## Lattice parameter c, density of states near the Fermi level and lattice parameter b of crystals of space group C2 that contain germanium

Here are 10 crystals of space group C2 that contain germanium, and for each one we've got the lattice parameter c, density of states near the Fermi level and lattice parameter b, computed with PBEsol using the unnamed code.

| crystal | c (Å) | DOS within 0.2 eV of the Fermi level (states/eV per atom) | b (Å) |
|---|---|---|---|
| ZrTiSi2Ge2 | 5.0796 | 0.349 | 8.56 |
| TiNbSi2Ge2 | 4.9837 | 0.280 | 8.42 |
| TiWSi2Ge2 | 4.9184 | 0.408 | 8.42 |
| TiTaSi3Ge | 4.9342 | 0.258 | 8.33 |
| Ti2Si3Ge | 4.9066 | 0.362 | 8.27 |
| ZrCoSi2Ge2 | 5.0443 | 0.597 | 8.24 |
| ZrNiSi2Ge2 | 5.0698 | 0.507 | 8.21 |
| HfNiSi2Ge2 | 5.0732 | 0.496 | 8.15 |
| ZrPtSi2Ge2 | 5.2657 | 0.510 | 8.13 |
| TiNiSi2Ge2 | 4.9272 | 0.529 | 8.05 |

Crystals with a larger lattice parameter b mostly have a lower density of states near the Fermi level. It doesn't hold for ZrTiSi2Ge2 compared with TiTaSi3Ge. Its lattice parameter b is larger (8.56 Å against 8.33 Å), yet its density of states near the Fermi level, at 0.349 states/eV per atom, is higher than that of TiTaSi3Ge, at 0.258 states/eV per atom.